Results for crystals that contain nitrogen: minimum direct gaps

For 20 crystals that contain nitrogen, the minimum direct gaps were computed at the r2SCAN level with GPAW 26.7.0. The table gives the results. Before these calculations, all structures were relaxed with a different method, PBE. The mean atomic mass listed here is derived from the formula rather than calculated.

```json
[
  {"crystal": "LaIn2N3 (P-3m1)", "mean atomic mass (u)": 68.4, "minimum direct gap (eV)": 1.2},
  {"crystal": "InN (rock salt)", "mean atomic mass (u)": 64.4, "minimum direct gap (eV)": 1.0},
  {"crystal": "Hf3Ge3N8 (R3)", "mean atomic mass (u)": 61.8, "minimum direct gap (eV)": 1.6},
  {"crystal": "AlGaSb2N4 (Pm)", "mean atomic mass (u)": 49.5, "minimum direct gap (eV)": 1.0},
  {"crystal": "YScInN3 (P3m1)", "mean atomic mass (u)": 48.5, "minimum direct gap (eV)": 2.5},
  {"crystal": "Ga5InN6 (P2/m)", "mean atomic mass (u)": 45.6, "minimum direct gap (eV)": 1.6},
  {"crystal": "YGa2N3 (P-3m1)", "mean atomic mass (u)": 45.1, "minimum direct gap (eV)": 1.9},
  {"crystal": "AlGaInN3 (Cc)", "mean atomic mass (u)": 42.3, "minimum direct gap (eV)": 2.0},
  {"crystal": "ZnGeN2 (P2_1/c)", "mean atomic mass (u)": 41.5, "minimum direct gap (eV)": 1.9},
  {"crystal": "Ge3N4 (P6_3/m)", "mean atomic mass (u)": 39.1, "minimum direct gap (eV)": 2.4},
  {"crystal": "YAlN2 (P4/mmm)", "mean atomic mass (u)": 36.0, "minimum direct gap (eV)": 0.8},
  {"crystal": "GaAlN2 (P-4m2)", "mean atomic mass (u)": 31.2, "minimum direct gap (eV)": 3.3},
  {"crystal": "Ga2InB3N6 (P3m1)", "mean atomic mass (u)": 30.9, "minimum direct gap (eV)": 0.9},
  {"crystal": "Si3Ge3N8 (R3)", "mean atomic mass (u)": 29.6, "minimum direct gap (eV)": 3.5},
  {"crystal": "Al5Ga3N8 (P-4)", "mean atomic mass (u)": 28.5, "minimum direct gap (eV)": 3.6},
  {"crystal": "YBe2N2Cl (P-6m2)", "mean atomic mass (u)": 28.4, "minimum direct gap (eV)": 2.0},
  {"crystal": "Si3N4 (I-43d)", "mean atomic mass (u)": 20.0, "minimum direct gap (eV)": 4.9},
  {"crystal": "Si2N2O (Cmc2_1)", "mean atomic mass (u)": 20.0, "minimum direct gap (eV)": 5.5},
  {"crystal": "LiAlSi2N4 (I-4)", "mean atomic mass (u)": 18.3, "minimum direct gap (eV)": 4.2},
  {"crystal": "LiPN2 (I-42d)", "mean atomic mass (u)": 16.5, "minimum direct gap (eV)": 5.2}
]
```

The minimum direct gap spans from 0.8 eV for YAlN2 to 5.5 eV for Si2N2O. As the minimum direct gap grows, the mean atomic mass tends to fall, though not in every case. Compare YScInN3 and Ga2InB3N6: the minimum direct gap is 2.5 eV for YScInN3 and 0.9 eV for Ga2InB3N6, while the mean atomic mass is 48.5 u and 30.9 u. Against the tendency, the mean atomic mass of YScInN3 is higher. Crystals that contain silicon (4 in the table) reach a mean minimum direct gap of 4.5 eV, compared with 2.1 eV for the rest. Whether each of these crystals can actually be made is not settled by such calculations, and some are known only on paper.